Computed Fermi velocity, volume per atom and density of states near the Fermi level of crystals of two elements

All 15 crystals of two elements in the table were run through Quantum ESPRESSO with revPBE+D3(BJ) to obtain their Fermi velocity, volume per atom and density of states near the Fermi level.

| crystal | structure | mean Fermi velocity (×10⁵ m/s) | volume per atom (Å³) | DOS within 0.2 eV of the Fermi level (states/eV per atom) |
|---|---|---|---|---|
| Li3Au | Fm-3m | 7.5 | 13.4 | 0.310 |
| Li3Cd | Fm-3m | 8.1 | 15.9 | 0.418 |
| Al2Au | antifluorite | 10.9 | 17.5 | 0.298 |
| Ga2Au | antifluorite | 11.2 | 18.8 | 0.305 |
| ZnSe2 | CdI2 type | 6.9 | 19.1 | 0.646 |
| InS | rock salt | 7.8 | 21.8 | 0.483 |
| InAs | rock salt | 8.1 | 22.6 | 0.566 |
| AuBr | rock salt | 4.7 | 22.7 | 0.404 |
| In2Au | antifluorite | 11.4 | 23.4 | 0.350 |
| InSe | rock salt | 8.6 | 24.5 | 0.483 |
| Mg2Sb | antifluorite | 8.0 | 25.4 | 0.641 |
| InSb | rock salt | 9.8 | 27.5 | 0.626 |
| BaZn | CsCl type | 6.2 | 32.8 | 0.743 |
| BaCd | CsCl type | 6.2 | 36.5 | 0.726 |
| BaLi | CsCl type | 4.0 | 40.6 | 1.317 |

- As a rule, though with exceptions, the density of states near the Fermi level is higher in crystals whose volume per atom is larger.
- Compared with ZnSe2, InSe has a larger volume per atom, 24.5 Å³ against 19.1 Å³, and nevertheless a lower density of states near the Fermi level, 0.483 states/eV per atom against 0.646 states/eV per atom.
- Each step down the group increases the volume per atom, as the series Al2Au 17.5 Å³, Ga2Au 18.8 Å³, In2Au 23.4 Å³ shows.
- Range of volume per atom: from 13.4 Å³ for Li3Au up to 40.6 Å³ for BaLi.
- Among the 3 crystals that contain barium, the mean volume per atom comes to 36.6 Å³, while the others have a mean of 21.1 Å³.